For 15 films with (001) faces that contain silicon, we calculated the surface energy and work function with PBEsol in Quantum ESPRESSO 7.5, and the results are collected in the table below.

```
crystal         crystal structure    film  surface energy (J/m²)  work function (eV)
BaSi(001)                    Cmcm  10.2 Å                  0.653               2.576
Si2C3(001)                   C2/m   8.4 Å                  1.233               5.368
TiNiSi2(001)                 Pmmn   4.8 Å                  1.258               3.960
W2MoSiGe5(001)                 C2  20.2 Å                  1.365               4.463
CoNiSiGe(001)                P2_1  13.6 Å                  1.605               4.803
ZrSiGe(001)                  C2/c   6.8 Å                  1.797               3.662
PdSi(001)                    Pnma   6.1 Å                  1.797               4.587
NiRuSiGe(001)                P2_1   4.7 Å                  1.851               4.888
CoIrSiGe(001)                P2_1   9.4 Å                  2.233               4.985
CoSi(001)                   P2_13  13.2 Å                  2.260               4.633
ZrPtSi(001)                  Pnma   3.8 Å                  2.340               3.654
MnSi(001)                   P2_13   8.9 Å                  2.450               4.362
NbV2Si6(001)                 C222  12.8 Å                  2.459               4.326
W2MoSi6(001)                 Fmmm   6.8 Å                  2.563               4.396
VW2Si6(001)                  Immm  19.0 Å                  3.054               4.910
```

The work function ranges from 2.576 eV for BaSi(001) to 5.368 eV for Si2C3(001). The work function and the surface energy do not appear to be related in any systematic way here. For W2MoSiGe5(001) and W2MoSi6(001), the work function is nearly identical (4.463 eV, 4.396 eV), while the surface energy differs clearly (1.365 J/m², 2.563 J/m²).